Reading a table of point defects in crystals that contain iodine: maximum atomic spin moment and maximum gap near the Fermi level

We begin with a table of 6 point defects in crystals that contain iodine, giving the maximum atomic spin moment and maximum gap near the Fermi level of each as calculated with HSE06@PBE in the program GPAW 26.7.0. Before these calculations were made, each structure was relaxed using PBE.

| crystal | crystal structure | defect | max. spin moment of an atom (μB) | max. gap near the Fermi level (eV) |
|---|---|---|---|---|
| KIO4 | I4_1/a | Se-doped, cell of 24 atoms | 0.15 | 2.6 |
| BaI2 | Pnma | 6.25% Se | 0.30 | 2.2 |
| LiPbIO | C2/m | I interstitial, cell of 25 atoms | 0.19 | 2.0 |
| InTeI | – | 12.5% Sb, sheet | 0.18 | 1.5 |
| CsI3 | Pnma | 25% Ba | 0.26 | 2.1 |
| Ba2I2O | Ibam | 12.5% Te | 0.29 | 2.2 |

No clear tendency links the maximum atomic spin moments to the maximum gaps near the Fermi level of these crystals. The largest maximum atomic spin moment in the table belongs to BaI2 with 6.25% Se, at 0.30 μB, and the smallest to Se-doped KIO4, at 0.15 μB.